**Table of mean nearest-neighbour distances for crystals that contain oxygen**

Using UPET 0.3.1 with PET-OMAD-S, the mean nearest-neighbour distances were calculated for 9 crystals that contain oxygen. The table shows the results. The mean atomic mass is not a result of the calculations. It follows directly from the formula.

```
crystal              mean atomic mass (u)  mean nearest-neighbour distance (Å)
Li2O (Pn-3m)                           10                                1.793
VMoO5 (I4mm)                           32                                1.803
YAlO3 (R-3c)                           33                                1.957
VIn2PO8 (Amm2)                         37                                1.705
Sr2HfTiO6 (Pmm2)                       50                                2.078
Y2HfO5 (Cmcm)                          55                                2.102
Ta2NbWO8 (P2/m)                        64                                1.995
BaSrO2 (P4/mmm)                        64                                2.667
Ba2Hg3Pd7O14 (C2/m)                    71                                2.066
```

For the mean nearest-neighbour distance, the extremes are BaSrO2 at 2.667 Å and VIn2PO8 at 1.705 Å. In most cases, a crystal with a larger mean nearest-neighbour distance also has a higher mean atomic mass.

VMoO5 goes against this tendency. Its mean nearest-neighbour distance is larger than that of VIn2PO8 (1.803 Å against 1.705 Å), yet its mean atomic mass, 32 u, is lower than the 37 u of VIn2PO8. YAlO3 and Ta2NbWO8 have nearly the same mean nearest-neighbour distance (1.957 Å and 1.995 Å), but clearly different values of mean atomic mass: 33 u and 64 u.